# Mean nearest-neighbour distance and Fermi velocity of crystals that contain ruthenium

Entries: 10 crystals that contain ruthenium. For each, mean nearest-neighbour distance and Fermi velocity as calculated with LDA (VASP 6.6.1).

\begin{tabular}{lrrr}
\hline
crystal & structure & mean nearest-neighbour distance (Å) & mean Fermi velocity (×10⁵ m/s) \\
\hline
ScRu & CsCl type & 2.7188 & 5.48 \\
Nb3Ru & Fm-3m & 2.7456 & 5.41 \\
PtRu & R-3m & 2.6978 & 4.53 \\
AlRu & R-3m & 2.5432 & 4.47 \\
NbPtIrRu & P4mm & 2.6545 & 4.07 \\
TiAlRu2 & P4/mmm & 2.5878 & 3.96 \\
TiNbPtRu & P4mm & 2.6257 & 3.62 \\
GaRu3 & I4/mmm & 2.6032 & 3.61 \\
NiCuRu2 & Cm & 2.4893 & 2.56 \\
NiCuRu & Imm2 & 2.4935 & 2.14 \\
\hline
\end{tabular}

Of all entries, Nb3Ru has the largest mean nearest-neighbour distance and NiCuRu2 the smallest (2.7456 Å and 2.4893 Å). Crystals with a larger mean nearest-neighbour distance mostly have a higher Fermi velocity as well. Exception: TiNbPtRu has the larger mean nearest-neighbour distance (2.6257 Å vs 2.5432 Å for AlRu), but its Fermi velocity is lower (3.62 ×10⁵ m/s vs 4.47 ×10⁵ m/s).